This table gives calculated density of states near the Fermi level and formation energy for 12 crystals of space group Cmmm that contain silicon. All values come from PBE calculations that we run in GPAW 26.7.0.

```
crystal     DOS within 0.2 eV of the Fermi level (states/eV per atom)  formation energy (eV/atom)
ZrHfCo4Si4                                                       0.54                      −0.773
SiSnSe4                                                          0.30                      −0.076
WSiGe                                                            0.19                      −0.105
HfSiSe4                                                          0.18                      −0.612
BaTiInSi2                                                        0.51                      −0.189
MoSiGe                                                           0.15                      −0.294
NbMoSi4                                                          0.29                      −0.465
NbWSi4                                                           0.26                      −0.407
ZrHfSi2                                                          0.47                      −0.514
BaTaInSi2                                                        0.71                      −0.042
HfTaSi2                                                          0.49                      −0.326
ZrTi2Si2Ge                                                       0.57                      −0.502
```

The highest density of states near the Fermi level we find is that of BaTaInSi2, 0.71 states/eV per atom, and the lowest density of states near the Fermi level is that of MoSiGe, 0.15 states/eV per atom. We find no clear connection between the density of states near the Fermi level and the formation energy of these crystals. Averaged over the 3 crystals that contain zirconium, the density of states near the Fermi level is 0.53 states/eV per atom. For the remaining crystals, the mean is 0.34 states/eV per atom.